### Calculated values of density and minimum direct gap for crystals that contain aluminium

Listed below are the density and minimum direct gap of 8 crystals that contain aluminium, as calculated with r2SCAN in the unnamed code.

\begin{tabular}{lrrr}
\hline
crystal & structure & density (g/cm³) & minimum direct gap (eV) \\
\hline
Al2GaInO6 & P-6m2 & 5.12 & 2.7 \\
Al4SbP3 & Cm & 2.97 & 1.1 \\
AlGa2In3Sb6 & Cm & 5.36 & 0.3 \\
TaAlO4 & Pc & 7.73 & 3.9 \\
Al3Ga2BN6 & P3m1 & 4.35 & 3.5 \\
AlGa2N3 & Imm2 & 5.22 & 3.0 \\
Al7As6P & R3m & 3.52 & 2.5 \\
Al2Cd3SnO8 & Cm & 6.18 & 1.5 \\
\hline
\end{tabular}

Within this set, the minimum direct gap cannot be inferred from the density, as no clear trend connects the two. Values of the density range from 2.97 g/cm³ for Al4SbP3 to 7.73 g/cm³ for TaAlO4. The 3 crystals that contain oxygen have a mean density of 6.34 g/cm³, compared with 4.28 g/cm³ for the remaining crystals. It should be kept in mind that such calculations do not establish whether each of these crystals can be synthesized. Some are known only as computed structures.